The density and density of states near the Fermi level of 8 crystals of space group Cmmm are collected here. Each value is the result of a calculation with PBEsol in the unnamed plane-wave code.

```
crystal    density (g/cm³)  DOS within 0.2 eV of the Fermi level (states/eV per atom)
ZrW                  12.72                                                      1.187
Nb3Pd                 9.59                                                      0.824
LuWO4                 9.41                                                      0.469
ZrInCdNi2             8.71                                                      0.600
TaMoO4                8.36                                                      0.566
HfTi3N4               7.95                                                      0.419
Zr3NbC4               7.03                                                      0.244
NbSbTe4               6.18                                                      0.467
```

The density of states near the Fermi level is highest for ZrW, at 1.187 states/eV per atom, and lowest for Zr3NbC4, at 0.244 states/eV per atom. The density of states near the Fermi level mostly follows the density. A higher density usually comes with a higher density of states near the Fermi level. Compare LuWO4 with ZrInCdNi2. With 9.41 g/cm³ against 8.71 g/cm³, LuWO4 has the higher density. Its density of states near the Fermi level, however, is lower, at 0.469 states/eV per atom against 0.600 states/eV per atom.